**Summary of maximum gap near the Fermi level and defect formation energy in point defects in crystals that contain silicon**

The table lists maximum gap near the Fermi level and defect formation energy for 10 point defects in crystals that contain silicon, calculated with PBEsol in Quantum ESPRESSO.

| crystal | crystal structure | defect | max. gap near the Fermi level (eV) | defect formation energy (eV) |
|---|---|---|---|---|
| Si4SnC5 | R3m | Sn-on-Si antisite (site 3 of 4), cell of 40 atoms | 0.78 | 2.6 |
| Si5Ge2 | Imm2 | Si-on-Ge antisite (site 3 of 4), cell of 28 atoms | 0.34 | 0.0 |
| Mg2SiGeO6 | R3 | Si-on-Mg antisite (site 2 of 2), cell of 40 atoms | 3.01 | 5.7 |
| SiO2 | P1 | O vacancy (site 4 of 8), cell of 23 atoms | 4.88 | 5.6 |
| Y2Si2O7 | C2/m | O vacancy (site 1 of 3), cell of 32 atoms | 3.07 | 6.1 |
| SiSnC2 | P3m1 | C-on-Si antisite (site 3 of 3), cell of 36 atoms | 0.59 | 4.9 |
| Si3GeO8 | C2/m | O vacancy (site 3 of 3), cell of 35 atoms | 3.90 | 5.3 |
| Si2GeSn3N8 | Imm2 | Si vacancy, cell of 27 atoms | 1.60 | 7.0 |
| HfSiC2 | R3m | C-on-Si antisite, cell of 28 atoms | 0.92 | 5.1 |
| Si | diamond | H interstitial, cell of 33 atoms | 0.23 | 1.4 |

With 4.88 eV, the O vacancy in SiO2 tops the table in maximum gap near the Fermi level. At the bottom is the H interstitial in Si, with 0.23 eV. Crystals whose maximum gap near the Fermi level is larger tend to have a higher defect formation energy as well. Compared with the Si vacancy in Si2GeSn3N8, the O vacancy in SiO2 has a larger maximum gap near the Fermi level (4.88 eV, 1.60 eV) and still a lower defect formation energy (5.6 eV, 7.0 eV). In a further exception, the maximum gap near the Fermi level of the O vacancy in Si3GeO8 is larger than that of the Si-on-Mg antisite in Mg2SiGeO6, 3.90 eV against 3.01 eV, while its defect formation energy is lower, 5.3 eV against 5.7 eV. Averaged over the 4 crystals that contain oxygen, the maximum gap near the Fermi level is 3.71 eV. For the rest it is 0.74 eV.

The defects are neutral, and their energies are for atoms exchanged with the pure elements.